The values in the table were not taken from experiment but calculated with PBEsol in VASP 6.6.1: they gave the formation energy and lattice parameter b of 9 crystals of space group Ama2 that contain sulfur.

```json
[
  {"crystal": "LiGa2CuS4", "formation energy (eV/atom)": -0.77, "b (Å)": 7.561},
  {"crystal": "ZnGa2S4", "formation energy (eV/atom)": -0.74, "b (Å)": 7.424},
  {"crystal": "In2CuAgS4", "formation energy (eV/atom)": -0.42, "b (Å)": 7.913},
  {"crystal": "InAgS2", "formation energy (eV/atom)": -0.39, "b (Å)": 8.169},
  {"crystal": "GaCuHg2S4", "formation energy (eV/atom)": -0.38, "b (Å)": 7.984},
  {"crystal": "ZnAg2SnS4", "formation energy (eV/atom)": -0.37, "b (Å)": 8.083},
  {"crystal": "CdAg2SnS4", "formation energy (eV/atom)": -0.34, "b (Å)": 8.170},
  {"crystal": "ZnCu2PbS4", "formation energy (eV/atom)": -0.34, "b (Å)": 7.889},
  {"crystal": "CdAg2SnSe2S2", "formation energy (eV/atom)": -0.23, "b (Å)": 8.219}
]
```

As a rule, though not without exceptions, the crystals with the higher formation energy were also those with the larger lattice parameter b. Comparing ZnCu2PbS4 with InAgS2 gave a counterexample. The formation energy of ZnCu2PbS4, -0.34 eV/atom, was higher than that of InAgS2, -0.39 eV/atom, whereas its lattice parameter b, 7.889 Å, was smaller than the 8.169 Å found for InAgS2. Taking only the 3 crystals that contain gallium, we obtained a mean formation energy of -0.63 eV/atom, compared with -0.35 eV/atom for all others.